Below are minimum direct gap and effective hole mass of 13 crystals that contain tellurium. We calculated them with VASP 6.6.1 at the LDA level. All calculations start from structures relaxed with PBE+D3(BJ).

```
crystal            minimum direct gap (eV)  hole mass (mₑ)
MoTeSe (R3m)                           1.4            1.06
WMoTe2S2 (Cm)                          1.2            0.87
W2Mo2TeSe7 (Pm)                        1.2            0.93
W4Te3Se5 (P3m1)                        1.0            0.99
Al4TeSeS2 (P3m1)                       0.9            0.30
W3MoTe4Se4 (Cm)                        0.8            1.32
Mo4Te3Se5 (Pm)                         0.8            1.34
AlGaTe2 (P3m1)                         0.8            0.22
W3MoTe3Se4S (Pm)                       0.8            1.13
HgPbTeSe (P6_3mc)                      0.6            0.50
ScSb3Te4Se2 (Pm)                       0.6            0.13
BiSb3Te3S3 (Cm)                        0.4            0.29
Sb2Te3 (Pnma)                          0.3            1.08
```

In these crystals, effective hole mass and minimum direct gap do not appear to be related in any clear way. Mo4Te3Se5 has the largest effective hole mass here (1.34 mₑ). ScSb3Te4Se2 has the smallest (0.13 mₑ). 6 crystals in the table contain molybdenum. Their mean effective hole mass is 1.11 mₑ, compared with 0.50 mₑ for the remaining ones.